Computed change in volume per atom, substitution energy and distance to the site's neighbours of bismuth-doped crystals

The table lists the change in volume per atom, substitution energy and distance to the site's neighbours of 10 bismuth-doped crystals, calculated with SevenNet-0 in SevenNet.

\begin{tabular}{lrrrrr}
\hline
crystal & crystal structure & defect & change in volume (\%) & substitution energy (eV) & mean distance to neighbours (Å) \\
\hline
GeO2 & P4\_2/mnm & Bi-doped, cell of 24 atoms & 7.1 & 3.564 & 2.138 \\
HfSnO4 & Pmn2\_1 & Bi-doped, cell of 24 atoms & 3.5 & 2.284 & 2.247 \\
Si5GeC4 & Cm & Bi-doped, cell of 30 atoms & 3.8 & 3.733 & 2.272 \\
Li2NbOsO6 & R-3 & Bi-doped, cell of 40 atoms & 2.9 & 5.213 & 2.278 \\
NiSi2 & fluorite & Bi-doped, cell of 24 atoms & 4.2 & 1.904 & 2.480 \\
Si3Ge2SnC2 & P3m1 & Bi-doped, cell of 32 atoms & 3.8 & 0.698 & 2.498 \\
GaP & zinc blende & Bi-doped, cell of 32 atoms & 2.1 & 1.231 & 2.676 \\
ZnHgTeSe & Pmm2 & Bi-doped, cell of 32 atoms & 0.3 & 0.848 & 2.766 \\
BeCd2Te3 & P3m1 & Bi-doped, cell of 24 atoms & 1.0 & 1.423 & 2.768 \\
Ir5Sn7 & I4mm & Bi-doped, cell of 36 atoms & 0.5 & 0.713 & 2.805 \\
\hline
\end{tabular}

The table shows a tendency for the distance to the site's neighbours to decrease as the substitution energy increases. Bi-doped BeCd2Te3 and Bi-doped Si3Ge2SnC2 go against this tendency: Bi-doped BeCd2Te3 has the higher substitution energy (1.423 eV against 0.698 eV), yet its distance to the site's neighbours is larger (2.768 Å against 2.498 Å). The substitution energy peaks at 5.213 eV for Bi-doped Li2NbOsO6 and bottoms out at 0.698 eV for Bi-doped Si3Ge2SnC2.

The defect energies are for neutral defects, with atoms exchanged with the pure elements.